## Calculated mean nearest-neighbour distance and surface energy for films that contain oxygen

Using SevenNet at the SevenNet-0 level, we computed the mean nearest-neighbour distance and surface energy of 18 films that contain oxygen. The table collects these results.

\begin{tabular}{lrrrr}
\hline
crystal & crystal structure & film & mean nearest-neighbour distance (Å) & surface energy (J/m²) \\
\hline
IrO2(001) & rutile & 4.7 Å & 1.898 & 1.808 \\
TiO2(001) & I4\_1/amd & 12.1 Å & 1.951 & 1.030 \\
AlInCu2O4(11-20) & R-3m & 4.6 Å & 1.872 & 0.793 \\
TaAlO4(001) & C2/m & 6.2 Å & 1.875 & 0.658 \\
LaLuO3(11-20) & P3m1 & 7.5 Å & 2.185 & 0.898 \\
ZrHfO4(010) & P2\_1/m & 3.6 Å & 2.022 & 0.848 \\
ZnSiO3(100) & C2/m & 5.9 Å & 1.810 & 0.624 \\
Ba2LaTaO6(010) & C2/m & 12.1 Å & 2.176 & 0.901 \\
GaInO3(100) & C2/m & 6.3 Å & 1.934 & 0.360 \\
SiGeO4(010) & Pc & 7.1 Å & 1.634 & 1.421 \\
ZrO2(010) & Pnma & 6.8 Å & 2.045 & 1.262 \\
MnO2(001) & rutile & 5.8 Å & 1.810 & 1.456 \\
HfO2(010) & P2\_1/c & 10.3 Å & 2.034 & 2.298 \\
LaTaO4(010) & Cmc2\_1 & 22.5 Å & 2.035 & 0.735 \\
PaYO4(110) & I4\_1/amd & 5.7 Å & 2.167 & 1.139 \\
SnO2(100) & rutile & 7.1 Å & 2.051 & 1.031 \\
LiNbO3(11-20) & R3c & 10.3 Å & 1.903 & 0.899 \\
In2Si2O7(110) & C2/m & 5.2 Å & 1.737 & 0.796 \\
\hline
\end{tabular}

Sorting the crystals by surface energy does not bring any order into the mean nearest-neighbour distance. Of the crystals in the table, LaLuO3(11-20) has the largest mean nearest-neighbour distance, 2.185 Å, and SiGeO4(010) has the smallest, 1.634 Å.